In this round I calculated effective electron mass and elastic constant C44 for 16 crystals of four elements using VASP 6.6.1 with PBEsol, and I list the values here.

```
crystal      structure  electron mass (mₑ)  C44 (GPa)
Ca2SiGeO6        Fm-3m                 0.3      166.7
B4Sb2AsP         I-42m                 0.3      124.3
Ba2MgSO6         Fm-3m                 0.4      114.2
BaSrZr2O6       P4/mmm                 0.5       77.5
GaBiSeO6          P312                 0.8       74.8
TaNbAg2O6          R-3                 0.4       73.2
MgZnAl4S8        F-43m                 0.4       58.5
Mg2ZnCdO4        P-4m2                 0.2       52.1
SnPbSeS            R3m                 0.4       50.8
Be3HgSeS3         P3m1                 0.3       35.8
LaMg2Te3F        P-6m2                 0.4       29.3
CdPb3Te2Se2        R3m                 0.2       27.1
Zn2Cd3TeS4       I-4m2                 0.1       21.4
NaTl2RhF6        Fm-3m                 0.8       15.4
MgZnTeSe           R3m                 0.1       14.5
Na3CaBiSe4       P-43m                 0.6        4.6
```

In this table, the elastic constant C44 and the effective electron mass show no clear connection. Of the crystals in the table, Ca2SiGeO6 has the highest elastic constant C44 (166.7 GPa) and Na3CaBiSe4 the lowest elastic constant C44 (4.6 GPa).